Below are the effective hole mass, density, effective electron mass and minimum direct gap of 9 crystals of three elements, each calculated with rVV10 using VASP.

| crystal | hole mass (mₑ) | density (g/cm³) | electron mass (mₑ) | minimum direct gap (eV) |
|---|---|---|---|---|
| Si2CO6 (C2) | 2.9 | 2.906 | 0.51 | 6.061 |
| KYS2 (R-3m) | 0.6 | 3.076 | 0.56 | 2.919 |
| RbYS2 (R-3m) | 0.6 | 3.605 | 0.55 | 2.855 |
| PbZrO3 (P4mm) | 0.6 | 7.665 | 0.33 | 2.542 |
| Sc2AlN3 (R3) | 0.6 | 3.428 | 0.82 | 2.417 |
| Sc2TeSe2 (R-3m) | 0.3 | 4.616 | 0.77 | 1.346 |
| Sc2Ge2O5 (P-3m1) | 1.8 | 4.355 | 0.66 | 1.155 |
| W4Te7Se (P3m1) | 1.2 | 9.052 | 0.53 | 0.556 |
| GeBi2Te4 (R-3m) | 0.1 | 6.965 | 0.12 | 0.492 |

Where the minimum direct gap is larger, the density is usually lower. Compare PbZrO3 with Sc2Ge2O5: PbZrO3 has the larger minimum direct gap (2.542 eV versus 1.155 eV), but a density (7.665 g/cm³) that is higher than that of Sc2Ge2O5 (4.355 g/cm³). Of all entries, W4Te7Se shows the highest density, 9.052 g/cm³. At the other end is Si2CO6, with 2.906 g/cm³.